# Poisson's ratio, shear modulus and mean nearest-neighbour distance for a set of crystals that contain antimony

Below are the Poisson's ratio, shear modulus and mean nearest-neighbour distance of 8 crystals that contain antimony, all calculated in UPET 0.3.1 at the PET-MAD-S 1.6+D3(BJ) level.

```
crystal               Poisson's ratio  shear modulus (GPa)  mean nearest-neighbour distance (Å)
ScAg2SbS4 (P2/m)                 0.37                   20                               2.6650
Sb2TeSI2 (Pmn2_1)                0.29                   10                               2.7997
Sb4TeSeS2I4 (Pm)                 0.28                   10                               2.7701
Ga2In3Sb5 (Cm)                   0.28                   24                               2.7103
Ga2In2SbAsP2 (Pm)                0.28                   33                               2.4512
Al3Ga3Sb3AsP2 (P31m)             0.27                   35                               2.4512
GeSnSb4Te8 (Cm)                  0.27                   17                               2.9715
AlGa3Sb3As (R3m)                 0.26                   33                               2.5656
```

Crystals with a higher shear modulus mostly have a smaller mean nearest-neighbour distance. Compare GeSnSb4Te8 and Sb4TeSeS2I4: the shear modulus is 17 GPa against 10 GPa, so higher for GeSnSb4Te8, but the mean nearest-neighbour distance of GeSnSb4Te8, 2.9715 Å, is larger than the 2.7701 Å of Sb4TeSeS2I4.